Calculated net spin moments per atom of crystals that contain cobalt

For 11 crystals that contain cobalt, the net spin moments per atom were calculated with PW91 in GPAW 26.7.0. The values are collected in the following table. The crystal structures used in these calculations had previously been relaxed with PBEsol. The column with the mean atomic mass is derived from the formula and not from any calculation.

```
crystal,structure,net moment per atom (μB),mean atomic mass (u)
Fe2Co3Cu2Pt7,P4mm,1.0,127
Fe2Co3Ni2Pt7,P4mm,1.1,127
FeCoPt2,Heusler,1.4,126
Co3Au3Sn2,P-6m2,0.4,126
CoRh,P-6m2,0.9,81
Fe6CoPt,P4/mmm,2.2,74
NbCo10Mo,R-3,0.8,65
CoSnO3,R32,0.6,45
Al2CoCu,P4/mmm,0.1,44
ZnCoO3,R-3,0.2,34
CaCo4O8,R-3m,0.1,31
```

- A mean net spin moment per atom of 1.4 μB is found for the 4 crystals that contain iron, compared with 0.4 μB for the rest.
- In general, a larger net spin moment per atom goes with a higher mean atomic mass, although the trend is not strict.
- The comparison of Fe6CoPt with Fe2Co3Cu2Pt7 departs from the trend: the net spin moment per atom is 2.2 μB for Fe6CoPt and 1.0 μB for Fe2Co3Cu2Pt7, but the mean atomic mass is 74 u and 127 u, so Fe6CoPt has the lower value.
- Another counterexample is given by NbCo10Mo and Co3Au3Sn2. With 0.8 μB, the net spin moment per atom of NbCo10Mo is larger than the 0.4 μB of Co3Au3Sn2, whereas the mean atomic mass of NbCo10Mo, 65 u, is lower than that of Co3Au3Sn2, 126 u.